# Calculated maximum zone-centre phonon frequency without LO shift and transverse speed of sound of crystals of space group P6/mmm

We ran PET-OMAD-S calculations in UPET for 15 crystals of space group P6/mmm. The table shows the resulting maximum zone-centre phonon frequency without LO shift and transverse speed of sound.

| crystal | max. phonon at Γ, no LO shift (cm⁻¹) | transverse speed of sound (km/s) |
|---|---|---|
| LaHg2 | 108 | 1.46 |
| NbB2 | 764 | 5.14 |
| TiB2 | 886 | 7.35 |
| Na2Tl | 163 | 1.23 |
| SrGa2Ag3 | 191 | 1.89 |
| LiPt5 | 262 | 2.31 |
| WO3 | 960 | 4.17 |
| TaAl2 | 400 | 2.64 |
| YGa2 | 275 | 2.94 |
| LaZn5 | 221 | 2.28 |
| CaCu5 | 261 | 2.55 |
| TaB2 | 777 | 3.83 |
| SrGa2Au3 | 189 | 1.55 |
| CaMg10Cd | 354 | 2.70 |
| HfB2 | 764 | 4.28 |

In most cases, the crystal with the higher transverse speed of sound also has the higher maximum zone-centre phonon frequency without LO shift. Not all crystals follow this. NbB2 has a higher transverse speed of sound than WO3, 5.14 km/s against 4.17 km/s. Its maximum zone-centre phonon frequency without LO shift, 764 cm⁻¹, is still lower than the 960 cm⁻¹ of WO3. The highest maximum zone-centre phonon frequency without LO shift is found for WO3 (960 cm⁻¹), the lowest maximum zone-centre phonon frequency without LO shift for LaHg2 (108 cm⁻¹).